## Electron affinity and minimum direct gap of films with (001) faces

This table gives 8 films with (001) faces and their electron affinity and minimum direct gap. All values come from r2SCAN calculations run in GPAW. The crystal structures had been relaxed with PBEsol before these calculations.

| crystal | crystal structure | film | electron affinity (eV) | minimum direct gap (eV) |
|---|---|---|---|---|
| BiVO4(001) | I4_1/a | 8.7 Å | 5.3 | 2.2 |
| TiGe2O6(001) | C2/c | 5.2 Å | 4.6 | 3.4 |
| AgCl(001) | rock salt | 8.2 Å | 3.9 | 3.1 |
| Ge(001) | P4_32_12 | 10.5 Å, H-capped | 3.8 | 1.6 |
| TlHgSe(001) | – | 7 Å, Tl at the surface | 3.7 | 0.7 |
| Cu4Au2S3(001) | – | 8 Å, Au at the surface | 3.6 | 1.1 |
| NaBH4(001) | P4_2/nmc | 14.5 Å | 0.5 | 6.6 |
| CsKH2(001) | – | 11 Å, Cs at the surface | 0.3 | 2.8 |

The minimum direct gap does not follow the electron affinity in any clear way here. The electron affinity of BiVO4(001) is 5.3 eV. This is the largest value in the table. The electron affinity of CsKH2(001) is the smallest, at 0.3 eV.